The table lists the maximum zone-centre phonon frequency without LO shift, density and band gap of 9 crystals that contain strontium. We calculate all values with optB88-vdW in SIESTA 5.4.2.

```
crystal       structure  max. phonon at Γ, no LO shift (cm⁻¹)  density (g/cm³)  band gap (eV)
SrCN2              R-3m                                  1984              3.1          3.157
BaSr3O4           Pm-3m                                   311              5.2          2.530
SrCaF4             R-3m                                   339              3.8          6.861
NaSrP      half-Heusler                                   219              2.7          1.642
SrPbF4             R-3m                                   309              6.1          4.582
K2SrSb2O7        I4/mmm                                   681              4.8          0.000
NaSrSb     half-Heusler                                   147              3.5          1.630
SrSi2            P4_132                                   399              3.4          0.000
BaSrF4             R-3m                                   313              4.7          6.559
```

For this set of crystals, knowing the maximum zone-centre phonon frequency without LO shift tells us little about the density. With a maximum zone-centre phonon frequency without LO shift of 309 cm⁻¹ for SrPbF4 and 313 cm⁻¹ for BaSrF4, the two crystals are almost equal in this respect, yet the density is 6.1 g/cm³ for SrPbF4 and 4.7 g/cm³ for BaSrF4.